# Table of change in volume per atom and distance to the site's neighbours for point defects in crystals that contain magnesium

For 8 point defects in crystals that contain magnesium I ran PET-OMat-S calculations in UPET. The table shows the resulting change in volume per atom and distance to the site's neighbours.

| crystal | crystal structure | defect | change in volume (%) | mean distance to neighbours (Å) |
|---|---|---|---|---|
| MgZnCdO3 | Cm | Al-doped, cell of 36 atoms | -0.612 | 1.8134 |
| MgTaNbO6 | P-42_1m | Zr-doped, cell of 36 atoms | 1.080 | 2.0966 |
| Mg6ZnO7 | R-3m | 14.3% N | 1.618 | 2.1949 |
| SrMg2As2 | P-3m1 | 25% In, −3% biaxial strain in the (0001) plane | 3.227 | 2.7532 |
| Mg2SiSnN4 | I-4 | Bi-doped, cell of 32 atoms | 3.537 | 2.3804 |
| Mg2PN3 | Cmc2_1 | Se-doped, cell of 36 atoms | 6.215 | 2.2422 |
| Mg2CdO3 | Immm | 16.7% F | 7.718 | 2.3854 |
| MgBC | P-6m2 | 25% Cl | 24.803 | 2.5277 |

In general, the change in volume per atom and the distance to the site's neighbours go up together here. Where the change in volume per atom is larger, the distance to the site's neighbours tends to be larger too. I'd point to Se-doped Mg2PN3 and SrMg2As2 with 25% In as one exception. The change in volume per atom is 6.215 % for Se-doped Mg2PN3 and 3.227 % for SrMg2As2 with 25% In, while the distance to the site's neighbours is 2.2422 Å for Se-doped Mg2PN3 and 2.7532 Å for SrMg2As2 with 25% In, so the distance to the site's neighbours of Se-doped Mg2PN3 is smaller despite its larger change in volume per atom.

The distance to the site's neighbours ranges from 1.8134 Å for Al-doped MgZnCdO3 up to 2.7532 Å for SrMg2As2 with 25% In. The 4 crystals that contain oxygen have a mean distance to the site's neighbours of 2.1226 Å, the others one of 2.4759 Å.